For 9 films that contain silver, we calculated the surface energy and work function using r2SCAN as implemented in VASP 6.6.1, and the results are collected here.

| crystal | crystal structure | film | surface energy (J/m²) | work function (eV) |
|---|---|---|---|---|
| BaAg2Ge2(100) | I4/mmm | 9.1 Å | 0.821 | 3.61 |
| InAg3(10-10) | P-3m1 | 7.8 Å | 0.541 | 4.22 |
| In8Ag3Au(111) | Pm-3m | 3.8 Å | 0.548 | 4.23 |
| MgAg3(111) | Cu3Au type | 7.1 Å | 0.928 | 4.26 |
| NiAg2Sn(100) | P4/nmm | 8.4 Å | 0.982 | 4.41 |
| CrAg2O2(10-10) | P-3m1 | 10.1 Å | 1.180 | 4.60 |
| CuAgAu2Sn2(001) | Immm | 20.3 Å | 0.743 | 4.64 |
| TaAg(001) | P4/nmm | 12.1 Å | 4.108 | 4.66 |
| Ag2O3(110) | Fdd2 | 8.1 Å | 0.988 | 5.71 |

As a general tendency, the surface energy is higher in crystals whose work function is larger. An exception appears for In8Ag3Au(111) and BaAg2Ge2(100), where In8Ag3Au(111) has the larger work function (4.23 eV against 3.61 eV) but a lower surface energy (0.548 J/m² against 0.821 J/m²). Likewise, CuAgAu2Sn2(001) combines a larger work function than MgAg3(111) (4.64 eV compared with 4.26 eV) with a surface energy that is lower (0.743 J/m² compared with 0.928 J/m²). The work function hardly separates CrAg2O2(10-10) (4.60 eV) from TaAg(001) (4.66 eV), whereas the surface energy does (1.180 J/m² versus 4.108 J/m²). The surface energy is highest for TaAg(001) (4.108 J/m²) and lowest for InAg3(10-10) (0.541 J/m²).